## Volume per atom, band gap and formation energy of crystals of space group I-4m2

Using VASP with r2SCAN, volume per atom, band gap and formation energy were calculated for 13 crystals of space group I-4m2. The table gives the results. No calculation lies behind the mean atomic mass. It is fixed by the composition in the formula.

<table>
<tr><th>crystal</th><th>volume per atom (Å³)</th><th>band gap (eV)</th><th>mean atomic mass (u)</th><th>formation energy (eV/atom)</th></tr>
<tr><td>In2GeTe4</td><td>30.630</td><td>0.0</td><td>116.10</td><td>-0.1722</td></tr>
<tr><td>Ge4SnC</td><td>20.625</td><td>0.0</td><td>70.21</td><td>0.5080</td></tr>
<tr><td>Zr2SiSnO8</td><td>12.147</td><td>4.2</td><td>38.10</td><td>-2.9896</td></tr>
<tr><td>GaPbBiTe4</td><td>34.567</td><td>0.0</td><td>142.33</td><td>-0.1320</td></tr>
<tr><td>Ti2W2CN</td><td>12.520</td><td>0.0</td><td>81.57</td><td>-0.5639</td></tr>
<tr><td>TiNbSiGeO8</td><td>10.650</td><td>0.0</td><td>30.79</td><td>-2.6582</td></tr>
<tr><td>W2Si3C5</td><td>11.424</td><td>0.0</td><td>51.20</td><td>0.1239</td></tr>
<tr><td>Ga2InBi2P</td><td>29.593</td><td>0.0</td><td>117.20</td><td>-0.0624</td></tr>
<tr><td>NbWO4</td><td>11.280</td><td>0.0</td><td>56.79</td><td>-2.3466</td></tr>
<tr><td>KAlF4</td><td>15.131</td><td>7.5</td><td>23.68</td><td>-3.5323</td></tr>
<tr><td>Ga4InAs5</td><td>23.864</td><td>0.6</td><td>76.83</td><td>-0.4304</td></tr>
<tr><td>Hf3W2C5</td><td>14.455</td><td>0.0</td><td>96.32</td><td>-0.1658</td></tr>
<tr><td>HfSi2C3</td><td>12.100</td><td>0.6</td><td>45.12</td><td>-0.1788</td></tr>
</table>

Of all entries, GaPbBiTe4 has the largest volume per atom (34.567 Å³) and TiNbSiGeO8 the smallest (10.650 Å³). A higher mean atomic mass tends to come with a larger volume per atom in this set. Not every pair fits. NbWO4 has 56.79 u for the mean atomic mass and KAlF4 has 23.68 u, but the volume per atom of NbWO4 (11.280 Å³) is smaller than that of KAlF4 (15.131 Å³). The 3 crystals that contain gallium have a mean volume per atom of 29.341 Å³. The others average 15.096 Å³.